Computed band gaps of crystals of three elements

For 9 crystals of three elements, the band gaps were computed at the PBEsol level with FLEUR MaX-R8.1. The values are given in the table. Values of the mean atomic mass were taken from the formula of each crystal rather than from the calculations.

\begin{tabular}{lrrr}
\hline
crystal & structure & mean atomic mass (u) & band gap (eV) \\
\hline
TiTaW2 & P4/mmm & 149.1 & 0.00 \\
InTlTe2 & I4/mcm & 143.6 & 0.15 \\
Y2ZnHg & Heusler & 110.9 & 0.00 \\
Ge3Sn2Te5 & C2/m & 109.3 & 0.00 \\
Mn2AuSi & P4/mmm & 83.7 & 0.00 \\
Ge2TeS & Cm & 76.2 & 0.42 \\
HfGeO3 & cubic perovskite & 59.8 & 1.44 \\
Ga2InN3 & P-3m1 & 49.4 & 0.43 \\
Ga2BP3 & Imm2 & 40.5 & 0.67 \\
\hline
\end{tabular}

The mean atomic mass tended to fall as the band gap rose. Against this tendency, the band gap of InTlTe2 (0.15 eV) exceeded that of Mn2AuSi (0.00 eV), while the mean atomic mass of InTlTe2, at 143.6 u, was higher than that of Mn2AuSi, at 83.7 u. A mean band gap of 0.62 eV was found for the 3 crystals that contain germanium, and one of 0.21 eV for the rest.